# Results for crystals of two elements: maximum zone-centre phonon frequency without LO shift and Drude plasma energy

My calculations with r2SCAN in the unnamed plane-wave code gave the maximum zone-centre phonon frequency without LO shift and Drude plasma energy of the 13 crystals of two elements shown in the table. Unlike the other columns, the mean atomic mass comes from the formula and not from the calculations.

```
crystal,structure,mean atomic mass (u),"max. phonon at Γ, no LO shift (cm⁻¹)",Drude plasma energy (eV)
LaPd3,Cu3Au type,114.54,150.16,4.620
RuMo,R-3m,98.51,156.33,8.743
NbPt2,I4/mmm,161.02,170.94,4.698
PtMo,Pmma,145.52,222.37,5.197
PtRh,P-3m1,149.00,223.37,7.027
PtRu5,R32,116.74,242.34,5.909
TiMo,CsCl type,71.91,242.49,8.529
Cu3Pd,Cu3Au type,74.26,242.49,7.199
NbMo,CsCl type,94.43,254.60,8.350
Nb2Ru,I4/mmm,95.63,257.69,5.604
Nb2Mo3,I4/mmm,94.73,258.56,7.159
Ti2Cu,I4/mmm,53.09,298.90,3.541
CaSi,Cmcm,34.08,379.59,2.697
```

The maximum zone-centre phonon frequency without LO shift and the Drude plasma energy do not seem to be related in any clear way here. Although the maximum zone-centre phonon frequency without LO shift of PtRu5 (242.34 cm⁻¹) hardly differs from that of TiMo (242.49 cm⁻¹), the Drude plasma energy is 5.909 eV in one case and 8.529 eV in the other.